The table below lists mean nearest-neighbour distance, band gap, density and lattice parameter c for 9 crystals of space group Cmc2_1 that contain arsenic. All values were calculated with PBE in GPAW. PBE usually gives volumes slightly larger than measured. So its densities are slightly too low.

```
crystal,mean nearest-neighbour distance (Å),band gap (eV),density (g/cm³),c (Å)
TaMo3As4,2.5523,0.0,9.470,6.079
NiAs,2.4249,0.0,7.637,5.047
CdPb2As2,2.8528,0.4,7.863,7.789
Ga3AsP2,2.4133,1.0,4.325,6.519
Al2InAs3,2.5104,1.0,4.304,6.809
Al2GaAs3,2.4822,1.2,4.067,6.668
Al3SbAs2,2.5205,1.4,3.817,6.833
Al3As2P,2.4190,1.8,3.199,6.559
Al3AsP2,2.4015,1.9,2.770,6.471
```

Averaged over the 5 crystals that contain aluminium, the band gap is 1.5 eV. For the rest it is 0.3 eV. Band gap and density mostly move in opposite directions. Where the band gap is larger, the density is usually lower. CdPb2As2 is one case that doesn't fit. Its band gap of 0.4 eV is larger than the 0.0 eV of NiAs. Its density of 7.863 g/cm³ is higher than the 7.637 g/cm³ of NiAs.